## Computed values of mean nearest-neighbour distance and surface energy for films that contain bismuth

The following table contains calculated mean nearest-neighbour distance and surface energy for 13 films that contain bismuth. The calculations used PET-OMat-S as implemented in UPET.

| crystal | crystal structure | film | mean nearest-neighbour distance (Å) | surface energy (J/m²) |
|---|---|---|---|---|
| PtBi2(001) | Pa-3 | 3.4 Å | 2.6982 | 0.5 |
| IrBi2(010) | P2_1/c | 6.8 Å | 2.6957 | 0.6 |
| BiS2(001) | C2/m | 4.4 Å | 2.4027 | 0.1 |
| NiPdBiSb(11-20) | P3m1 | 6.2 Å | 2.6145 | 0.7 |
| YBi(001) | rock salt | 18.7 Å | 3.1339 | 0.5 |
| BaHfBiSb(11-20) | R3m | 8.8 Å | 3.0025 | 0.5 |
| Zr2GaBi(010) | Amm2 | 5.9 Å | 2.8342 | 1.3 |
| LiMgBi(110) | half-Heusler | 6.9 Å | 2.7793 | 0.4 |
| Bi2Sb2Te3Se3(010) | Cm | 4.2 Å | 2.6959 | 0.1 |
| Ni2BiAs(11-20) | P-6m2 | 7.6 Å | 2.4450 | 0.7 |
| HfPdBi(110) | I4mm | 9.6 Å | 2.7860 | 0.9 |
| NaBi(110) | P4/mmm | 7.2 Å | 3.4086 | 0.4 |
| LaNiBi(110) | half-Heusler | 4.7 Å | 2.5434 | 0.7 |

The values show no systematic dependence of the mean nearest-neighbour distance on the surface energy. The largest and smallest values of the mean nearest-neighbour distance are those of NaBi(110) (3.4086 Å) and BiS2(001) (2.4027 Å).